We look at 6 sheets that contain oxygen. Their layer spacing, mean nearest-neighbour distance and work function were calculated with r2SCAN+D3(BJ). The code was VASP 6.6.1.

| crystal | form | layer spacing (Å) | mean nearest-neighbour distance (Å) | work function (eV) |
|---|---|---|---|---|
| CoO2 | 3 layers | 4.3188 | 1.86 | 8.082 |
| CuO2 | 4 layers | 4.0031 | 1.92 | 7.854 |
| IrO2 | turned 180°, O over a deeper O | 4.2055 | 2.02 | 6.650 |
| TiClO | 2 layers | 7.5730 | 2.12 | 5.147 |
| TiBrO | 2 layers | 7.9343 | 2.21 | 4.833 |
| In2O | turned 180°, In over In | 6.7470 | 2.41 | 4.236 |

The largest work function in the table belongs to CoO2. The smallest belongs to In2O. The crystal first by mean nearest-neighbour distance is last by work function, and so on down the whole list.